### Crystals of space group R-3: computed lattice parameter c, maximum zone-centre phonon frequency without LO shift and band gap

Listed are 10 crystals of space group R-3 with their lattice parameter c, maximum zone-centre phonon frequency without LO shift and band gap, all calculated with LDA as implemented in SIESTA.

| crystal | c (Å) | max. phonon at Γ, no LO shift (cm⁻¹) | band gap (eV) |
|---|---|---|---|
| Li2TaNbO6 | 13.586 | 912 | 2.814 |
| LiTaO3 | 13.885 | 798 | 4.381 |
| CdSiO3 | 14.798 | 788 | 2.697 |
| HfCdO3 | 14.623 | 668 | 3.129 |
| AsTe3H | 15.778 | 663 | 0.000 |
| ZnSnO3 | 13.796 | 625 | 1.425 |
| CdPbO3 | 14.659 | 544 | 0.000 |
| AlGaS3 | 16.349 | 412 | 1.575 |
| TiW2Se6 | 18.295 | 332 | 0.000 |
| Zr2TiSe6 | 17.714 | 268 | 0.000 |

Among these crystals, the highest maximum zone-centre phonon frequency without LO shift belongs to Li2TaNbO6 and the lowest maximum zone-centre phonon frequency without LO shift to Zr2TiSe6. The maximum zone-centre phonon frequency without LO shift tends to run against the lattice parameter c: a larger lattice parameter c usually comes with a lower maximum zone-centre phonon frequency without LO shift.

Compare CdSiO3 with ZnSnO3: the lattice parameter c is 14.798 Å against 13.796 Å, while the maximum zone-centre phonon frequency without LO shift is 788 cm⁻¹ against 625 cm⁻¹, so the maximum zone-centre phonon frequency without LO shift of CdSiO3 is higher despite its larger lattice parameter c. The mean maximum zone-centre phonon frequency without LO shift is 722 cm⁻¹ for the 6 crystals that contain oxygen and 419 cm⁻¹ for all others.